Results for crystals of three elements: density, elastic constant C33, elastic constant C11 and longitudinal speed of sound

The table lists 12 crystals of three elements with their density, elastic constant C33, elastic constant C11 and longitudinal speed of sound. All values were calculated with PET-OMat-S in UPET.

| crystal | structure | density (g/cm³) | C33 (GPa) | C11 (GPa) | longitudinal speed of sound (km/s) |
|---|---|---|---|---|---|
| Hg2TeS | P-4m2 | 7.328 | 50 | 67.15 | 2.83 |
| Ga4In3Sb7 | R3m | 5.330 | 79 | 71.12 | 3.56 |
| GaIn5N6 | P-6m2 | 6.827 | 159 | 209.10 | 5.41 |
| CdCu2O3 | P3m1 | 6.021 | 176 | 142.90 | 4.65 |
| HfAlPd6 | P4/mmm | 11.298 | 211 | 227.13 | 4.75 |
| GaInN2 | P3m1 | 6.346 | 285 | 240.98 | 6.14 |
| NiIrAs | P4/nmm | 13.278 | 328 | 252.50 | 4.53 |
| NiMoP2 | P-3m1 | 6.639 | 341 | 288.19 | 6.97 |
| Al4CuIr5 | P4/mmm | 13.811 | 350 | 360.68 | 5.22 |
| TaNbRh6 | P4/mmm | 12.518 | 379 | 379.73 | 5.90 |
| Ta3NbCo8 | R3m | 12.129 | 385 | 373.63 | 5.49 |
| YAlN2 | P-3m1 | 5.167 | 415 | 317.09 | 7.70 |

In general, a higher longitudinal speed of sound goes with a higher elastic constant C33. GaIn5N6 and NiIrAs go against this. GaIn5N6 has a higher longitudinal speed of sound (5.41 km/s against 4.53 km/s), yet its elastic constant C33 is lower (159 GPa against 328 GPa). GaInN2 and Al4CuIr5 form one more exception. The longitudinal speed of sound is higher for GaInN2 (6.14 km/s) than for Al4CuIr5 (5.22 km/s). The elastic constant C33, however, is lower for GaInN2. It is 285 GPa, compared with 350 GPa for Al4CuIr5. A similar longitudinal speed of sound does not mean a similar elastic constant C33. GaIn5N6 has 5.41 km/s and Ta3NbCo8 has 5.49 km/s, but their elastic constants C33 are 159 GPa and 385 GPa. The highest longitudinal speed of sound belongs to YAlN2, at 7.70 km/s. The lowest belongs to Hg2TeS, at 2.83 km/s.